# Summary of transverse speed of sound, longitudinal speed of sound and volume per atom for crystals of space group C2/m

The following table contains calculated values of the transverse speed of sound, longitudinal speed of sound and volume per atom for 20 crystals of space group C2/m. The calculations were performed in the unnamed plane-wave code with PBEsol.

```
crystal     transverse speed of sound (km/s)  longitudinal speed of sound (km/s)  volume per atom (Å³)
TlCu7O4                                 0.97                                3.69                  14.1
InCu7O4                                 1.07                                4.00                  13.9
In2ICl                                  1.28                                2.48                  31.5
BaW2Se6                                 1.50                                3.01                  27.5
Tl2BiSbTe4                              1.66                                2.87                  33.1
NaIn3Ag2S6                              2.20                                4.37                  19.6
Sr2Sb2S3O2                              2.36                                4.22                  21.3
LaY2Cu3O6                               2.48                                5.59                  15.9
HfZn3Al2Ga                              2.81                                4.87                  17.5
Ca2Nb2O7                                2.87                                6.03                  15.8
Mg2ZnC3N6                               3.02                                6.93                  10.7
Li3In2CoO6                              3.13                                5.74                  10.0
TaAsP                                   3.41                                5.69                  16.5
Al2NiS4                                 3.50                                6.45                  15.9
Ta6C5                                   3.57                                6.06                  11.8
MgVS2                                   3.87                                6.75                  16.0
HfMo2N3                                 4.37                                7.45                  10.4
Si4Ge                                   4.46                                7.50                  20.5
Mg5Zn2O7                                4.81                                8.18                   9.5
Li3Al2GaO6                              4.91                                8.23                   8.3
```

Of the crystals in the table, Li3Al2GaO6 has the highest longitudinal speed of sound, at 8.23 km/s, and In2ICl has the lowest, at 2.48 km/s. The data indicate that longitudinal speed of sound and transverse speed of sound tend to increase together. A higher longitudinal speed of sound is mostly accompanied by a higher transverse speed of sound. One exception is InCu7O4, compared with Tl2BiSbTe4. Although the longitudinal speed of sound of InCu7O4 is higher (4.00 km/s against 2.87 km/s), its transverse speed of sound (1.07 km/s) is lower than that of Tl2BiSbTe4 (1.66 km/s). Averaged over the 3 crystals that contain magnesium, the longitudinal speed of sound is 7.29 km/s. For the others, the average is 5.19 km/s.